The table lists the density, shear modulus and mean nearest-neighbour distance of 9 crystals of four elements, calculated with PET-OMat-S in UPET 0.3.1.

```
crystal      structure  density (g/cm³)  shear modulus (GPa)  mean nearest-neighbour distance (Å)
Pd3Pt3Si2Ge         Pm             12.7                   51                               2.4867
LaPt2SiGe         Pmm2             10.9                   34                               2.6461
Y3ScPt4Bi4       P-43m             10.7                   42                               2.8712
Zr4Nb2C3N3          Pm              7.2                  148                               2.2634
ZrTi2CrN4         P2/m              6.1                  134                               2.1338
Ba2LaNbO6        Fm-3m              5.9                   44                               2.2756
RbYMo2O6        P4/mmm              5.8                   54                               2.1670
Ga4SbAs2P         Pmm2              4.9                   37                               2.4655
Li4YNbN4          P2/m              4.2                   97                               2.0592
```

At 148 GPa, the shear modulus of Zr4Nb2C3N3 is the highest in the set. The shear modulus of LaPt2SiGe, 34 GPa, is the lowest. Crystals with a larger mean nearest-neighbour distance tend to have a lower shear modulus, though not without exception. Compare Zr4Nb2C3N3 and Li4YNbN4: the mean nearest-neighbour distance is 2.2634 Å for Zr4Nb2C3N3 and 2.0592 Å for Li4YNbN4, so Zr4Nb2C3N3 has the larger mean nearest-neighbour distance. Its shear modulus is nevertheless higher, at 148 GPa against 97 GPa. Of the crystals listed, 3 contain nitrogen. Their mean shear modulus is 126 GPa, while the others average 44 GPa.